For 11 crystals of space group P6_3/mmc we calculated the band gaps with G0W0@LDA in ABINIT 10.8.3. The values are set out in the following table. Structural relaxation was carried out separately, with PBE, prior to these calculations. Mean atomic mass is included for reference. It is set by the formula and is not a calculated quantity.

```
crystal  band gap (eV)  mean atomic mass (u)
MgO               5.81                 20.15
NaLiO             5.25                 15.31
C                 4.83                 12.01
AlN               4.82                 20.49
BaS               3.99                 84.70
Na2O              3.28                 20.66
Na2S              3.10                 26.01
GaN               2.20                 41.87
PbS               2.13                119.63
LiGaC             1.86                 29.56
ScN               1.60                 29.48
```

MgO shows the largest band gap in the table, at 5.81 eV, whilst ScN shows the smallest, at 1.60 eV. A larger band gap tends to go with a lower mean atomic mass, although not in every case. BaS and ScN are an exception: the band gap of BaS is larger (3.99 eV against 1.60 eV), but its mean atomic mass of 84.70 u is higher than that of ScN (29.48 u). MgO and C are a further exception: MgO has the larger band gap (5.81 eV against 4.83 eV), yet its mean atomic mass, at 20.15 u, is higher than that of C at 12.01 u.